The following values of the Fermi velocity and density refer to 7 crystals that contain silicon and were obtained from LDA calculations performed with GPAW 26.7.0.

| crystal | mean Fermi velocity (×10⁵ m/s) | density (g/cm³) |
|---|---|---|
| GaSi (zinc blende) | 7.67 | 3.74 |
| SiPbAs2 (P3m1) | 6.32 | 6.14 |
| SiSn (R-3m) | 4.50 | 4.68 |
| MoSiC2 (P3m1) | 3.55 | 5.46 |
| NbMoSiC (P3m1) | 2.77 | 7.49 |
| CoSi (CsCl type) | 2.53 | 7.07 |
| VMoSiC (P3m1) | 2.49 | 6.77 |

The density ranges from 3.74 g/cm³ for GaSi to 7.49 g/cm³ for NbMoSiC. Taken as a whole, the data suggest that a higher density is usually accompanied by a lower Fermi velocity. An exception is NbMoSiC compared with VMoSiC: its density is higher, 7.49 g/cm³ against 6.77 g/cm³, yet its Fermi velocity, 2.77 ×10⁵ m/s, is higher than the 2.49 ×10⁵ m/s of VMoSiC. For the subset of 3 crystals that contain molybdenum, the average density amounts to 6.57 g/cm³, whereas the other crystals give an average of 5.41 g/cm³.